Calculated electron affinity, ionisation energy and minimum direct gap for films that contain cadmium

This entry collects electron affinity, ionisation energy and minimum direct gap of 6 films that contain cadmium, each obtained with PBE+D3 in VASP. The geometries were relaxed with PBE prior to these calculations.

```
crystal         crystal structure    film  electron affinity (eV)  ionisation energy (eV)  minimum direct gap (eV)
CdO(110)              zinc blende  10.9 Å                     5.2                     5.7                      0.5
CdSbS2Cl(001)                Pnma  19.2 Å                     4.5                     5.4                      0.9
Mg2ZnCdO4(010)               Amm2  12.0 Å                     4.4                     5.5                      1.1
MgCdTe2(11-20)                R3m  13.9 Å                     3.9                     5.5                      1.7
MgCdSe2(11-20)               P3m1   8.6 Å                     4.0                     6.1                      2.1
Cd2SnO4(010)                 Pbam  10.1 Å                     5.2                     5.9                      0.7
```

In general, the electron affinity is smaller where the minimum direct gap is larger. Compare MgCdSe2(11-20) with MgCdTe2(11-20): the minimum direct gap is 2.1 eV against 1.7 eV, while the electron affinity is 4.0 eV against 3.9 eV, so the electron affinity of MgCdSe2(11-20) is larger despite its larger minimum direct gap. The mean electron affinity is 4.1 eV for the 3 crystals that contain magnesium and 5.0 eV for all others.